# Table of densities of states near the Fermi level for crystals that contain molybdenum

Calculations with LAK in VASP gave densities of states near the Fermi level for 7 crystals that contain molybdenum, as tabulated below. All structures had been relaxed with r2SCAN before these calculations. Unlike the other columns, mean atomic mass follows from the formula alone.

```
crystal           DOS within 0.2 eV of the Fermi level (states/eV per atom)  mean atomic mass (u)
ZrW2MoN4 (P3m1)                                                       0.349                  76.4
HfMoCN (R3m)                                                          0.373                  75.1
Hf2TiMoN4 (P4mm)                                                      0.461                  69.6
Cr5Mo3 (P4/mmm)                                                       0.559                  68.5
HfMoS4 (Cmmm)                                                         0.800                  67.1
NbMoN2 (P-3m1)                                                        0.401                  54.2
NbMo3C2N2 (Pm)                                                        0.252                  54.1
```

HfMoS4 has the highest density of states near the Fermi level, 0.800 states/eV per atom, and NbMo3C2N2 the lowest, 0.252 states/eV per atom. Density of states near the Fermi level does not follow mean atomic mass in any clear way across this table. The 3 crystals that contain hafnium have a mean density of states near the Fermi level of 0.545 states/eV per atom. The others average 0.390 states/eV per atom.